## Lattice parameter a, minimum optical phonon frequency, minimum direct gap and maximum zone-centre phonon frequency without LO shift in crystals of space group R3, calculated values

For 9 crystals of space group R3, the table gives the lattice parameter a, minimum optical phonon frequency, minimum direct gap and maximum zone-centre phonon frequency without LO shift as calculated with vdW-DF-cx using SIESTA.

| crystal | a (Å) | min. optical phonon at Γ (cm⁻¹) | minimum direct gap (eV) | max. phonon at Γ, no LO shift (cm⁻¹) |
|---|---|---|---|---|
| Li2TaSbO6 | 5.1954 | 182.74 | 2.966 | 814.4 |
| Sc2I3Br3 | 6.8342 | 51.02 | 2.210 | 278.9 |
| Ag3SBr | 6.7738 | 56.05 | 1.025 | 282.3 |
| Ag3SCl | 6.6337 | 59.24 | 0.984 | 287.3 |
| Sc2GaInS6 | 6.4485 | 71.31 | 1.672 | 344.2 |
| Sc2Br3F3 | 6.1414 | 62.05 | 3.158 | 401.7 |
| Ag3SI | 6.9082 | 49.01 | 1.108 | 266.1 |
| Sc2Br3Cl3 | 6.4199 | 66.66 | 3.127 | 334.3 |
| Sc2GaInSe6 | 6.7757 | 58.15 | 1.059 | 248.1 |

The maximum zone-centre phonon frequency without LO shift ranges from 248.1 cm⁻¹ for Sc2GaInSe6 to 814.4 cm⁻¹ for Li2TaSbO6. A higher maximum zone-centre phonon frequency without LO shift mostly goes with a smaller lattice parameter a. Sc2I3Br3 has a higher maximum zone-centre phonon frequency without LO shift than Sc2GaInSe6 (278.9 cm⁻¹ against 248.1 cm⁻¹). Its lattice parameter a, at 6.8342 Å, is nevertheless larger than the 6.7757 Å of Sc2GaInSe6.